## Data for crystals that contain silicon: densities of states near the Fermi level

The table lists the densities of states near the Fermi level of 8 crystals that contain silicon, calculated with PBE in GPAW 26.7.0. Structures: relaxed with LDA prior to these calculations. The mean atomic mass is not a calculated result. It follows from the chemical formula.

```
crystal            mean atomic mass (u)  DOS within 0.2 eV of the Fermi level (states/eV per atom)
Fe4Si3Pb (R3)                        64                                                       0.87
HfTiTa2Si4 (Pmm2)                    88                                                       0.41
HfTiW2Si4 (Pmm2)                     88                                                       0.39
ZrVSi2 (Pmn2_1)                      50                                                       0.64
Si3Pb3C2 (P3m1)                      91                                                       0.40
Si4Ge3C (Cm)                         43                                                       0.08
SiGeSn2 (R3m)                        85                                                       0.18
HfVSi2 (Pmn2_1)                      71                                                       0.62
```

Within this set, the mean atomic mass gives no useful indication of the density of states near the Fermi level. Fe4Si3Pb has the highest density of states near the Fermi level in the table, 0.87 states/eV per atom. The lowest is that of Si4Ge3C, 0.08 states/eV per atom.